## Poisson's ratio, minimum optical phonon frequency and Young's modulus of crystals of space group Cm that contain nitrogen

Ran 11 crystals of space group Cm that contain nitrogen in UPET 0.3.1 with PET-OMAD-S. The table lists the resulting Poisson's ratio, minimum optical phonon frequency and Young's modulus.

\begin{tabular}{lrrr}
\hline
crystal & Poisson's ratio & min. optical phonon at Γ (cm⁻¹) & Young's modulus (GPa) \\
\hline
TaNbCN & 0.2567 & 188 & 415.6 \\
Hf2Ti3VN6 & 0.2534 & 123 & 375.6 \\
Zr3Hf5N8 & 0.2613 & 87 & 368.4 \\
Zr3Nb3CN5 & 0.2657 & 160 & 358.1 \\
Y2Sc4InN7 & 0.2258 & 115 & 300.4 \\
Sc3AlBN5 & 0.2661 & 167 & 253.6 \\
Y3Al3In2N8 & 0.2621 & 87 & 231.1 \\
YScAl4N6 & 0.3042 & 169 & 200.9 \\
YGa4InN6 & 0.3170 & 83 & 166.7 \\
YAl2In3N6 & 0.3232 & 82 & 147.9 \\
AlIn2As2N & 0.3029 & 67 & 90.3 \\
\hline
\end{tabular}

For Poisson's ratio, YAl2In3N6 is at the top with 0.3232 and Y2Sc4InN7 at the bottom with 0.2258. As Young's modulus goes up, Poisson's ratio mostly goes down. A few rows do not fit. One case that does not fit: TaNbCN against Y2Sc4InN7. The Young's modulus of TaNbCN is higher (415.6 GPa against 300.4 GPa). Its Poisson's ratio is higher (0.2567 against 0.2258). Another exception: YGa4InN6 against AlIn2As2N. The Young's modulus of YGa4InN6 is higher, 166.7 GPa against 90.3 GPa. Its Poisson's ratio is still higher, 0.3170 against 0.3029. The 5 crystals that contain aluminium average 0.2917 in Poisson's ratio. The others average 0.2633. Not all of these crystals may be possible to make. Calculations of this kind cannot tell. Some are only known on paper.